What you see in the table are the Young's modulus, Poisson's ratio and longitudinal speed of sound of 7 crystals that contain cadmium, calculated with PBEsol+D3(BJ) using VASP.

| crystal | Young's modulus (GPa) | Poisson's ratio | longitudinal speed of sound (km/s) |
|---|---|---|---|
| ZnCd3S4 (P-43m) | 54.47 | 0.37 | 4.47 |
| ZnCd3Se4 (P-43m) | 46.29 | 0.37 | 3.78 |
| ZnCd3Te4 (P-43m) | 42.63 | 0.35 | 3.40 |
| Cd4TeSe2S (P-42m) | 39.92 | 0.38 | 3.63 |
| MgCdHgSe3 (P3m1) | 37.99 | 0.38 | 3.51 |
| CdSe (wurtzite) | 37.55 | 0.39 | 3.59 |
| MgCdHgTe3 (P3m1) | 34.42 | 0.37 | 3.17 |

If you scan the Young's modulus column, the top value belongs to ZnCd3S4 with 54.47 GPa and the bottom value to MgCdHgTe3 with 34.42 GPa. If you sort by longitudinal speed of sound, the Young's modulus tends to climb along with it. It is a tendency, not a strict rule. One pair that breaks the pattern is CdSe and ZnCd3Te4. The longitudinal speed of sound of CdSe is 3.59 km/s and that of ZnCd3Te4 is 3.40 km/s, yet the Young's modulus of CdSe, 37.55 GPa, is lower than the 42.63 GPa of ZnCd3Te4. In the series ZnCd3S4 54.47 GPa, ZnCd3Se4 46.29 GPa, ZnCd3Te4 42.63 GPa we swap one element for the next one down its group, and each swap lowers the Young's modulus. Keep in mind that a calculation of this kind cannot show whether each of these crystals can actually be made. Some of them exist only on paper.